**Formation energy and density of states near the Fermi level of crystals that contain zirconium**

Listed: 16 crystals that contain zirconium, with their formation energy and density of states near the Fermi level from PBE calculations in Quantum ESPRESSO. The column of mean atomic mass is derived from the formula alone.

```
crystal	mean atomic mass (u)	formation energy (eV/atom)	DOS within 0.2 eV of the Fermi level (states/eV per atom)
Ba2ZrTaO6 (P4/mmm)	64.28	-3.066	0.199
Zr3HfN4 (Cmmm)	63.52	-1.757	0.335
ZrHf3TiN5 (Imm2)	74.46	-1.722	0.348
Zr2Ti2NbN5 (C2/m)	44.11	-1.578	0.403
ZrHfNb2MoN5 (Imm2)	62.15	-1.136	0.369
ZrVCN (R3m)	42.05	-0.985	0.462
ZrNb2MoN4 (Cm)	53.63	-0.943	0.322
ZrNbC2 (R-3m)	52.04	-0.794	0.321
ZrTa4C5 (C2/m)	87.51	-0.731	0.287
Zr2HfAl3Ni3 (Amm2)	68.66	-0.650	0.496
ZrMo3N4 (Cmmm)	54.39	-0.495	0.651
Zr2TiNbSi4 (Pmm2)	54.45	-0.484	0.533
ZrTi3Si2Ge2 (Pmmm)	54.53	-0.480	0.589
Zr2TiTaSi4 (Pmm2)	65.45	-0.450	0.538
ZrH2 (I4_1/amd)	31.08	-0.211	0.484
MgZr2TiBi2 (Immm)	112.10	-0.167	0.657
```

- Crystals with a higher formation energy mostly have a higher density of states near the Fermi level as well.
- ZrTa4C5 and Zr2Ti2NbN5 go against this. ZrTa4C5 has the higher formation energy (-0.731 eV/atom against -1.578 eV/atom), yet its density of states near the Fermi level is lower: 0.287 states/eV per atom against 0.403 states/eV per atom.
- Range of the formation energy: from -3.066 eV/atom for Ba2ZrTaO6 to -0.167 eV/atom for MgZr2TiBi2.